For this sheet I ran SevenNet-l3i5 calculations in SevenNet 0.13.0 on 11 crystals of space group P3m1. The table gives the resulting elastic constant C13, maximum zone-centre phonon frequency without LO shift and elastic constant C11.

| crystal | C13 (GPa) | max. phonon at Γ, no LO shift (cm⁻¹) | C11 (GPa) |
|---|---|---|---|
| K2Pb2CS | 6.8 | 373 | 36 |
| CrWCN | 126.8 | 881 | 738 |
| WSiC2 | 158.6 | 918 | 347 |
| In3Ni2Cu3Pd4 | 94.0 | 207 | 170 |
| InCoAu2 | 125.8 | 203 | 132 |
| NiPt4Ge5 | 105.4 | 231 | 108 |
| CrMoC | 217.3 | 632 | 386 |
| ZrHfCO | 149.6 | 651 | 321 |
| Ga2Cu9Au | 95.5 | 268 | 171 |
| ZrHfCrN3 | 160.9 | 520 | 272 |
| ZrHfAlN3 | 175.1 | 694 | 406 |

Among these crystals, the maximum zone-centre phonon frequency without LO shift of WSiC2 is highest, at 918 cm⁻¹, while that of InCoAu2 is lowest, at 203 cm⁻¹. In most cases, the crystal with the higher elastic constant C11 also has the higher maximum zone-centre phonon frequency without LO shift. I note an exception in In3Ni2Cu3Pd4 and K2Pb2CS: In3Ni2Cu3Pd4 has the higher elastic constant C11 (170 GPa, against 36 GPa for K2Pb2CS), while its maximum zone-centre phonon frequency without LO shift of 207 cm⁻¹ is lower than the 373 cm⁻¹ of K2Pb2CS. Split into two groups, the table gives a mean maximum zone-centre phonon frequency without LO shift of 691 cm⁻¹ for the 5 crystals that contain carbon and 354 cm⁻¹ for all others.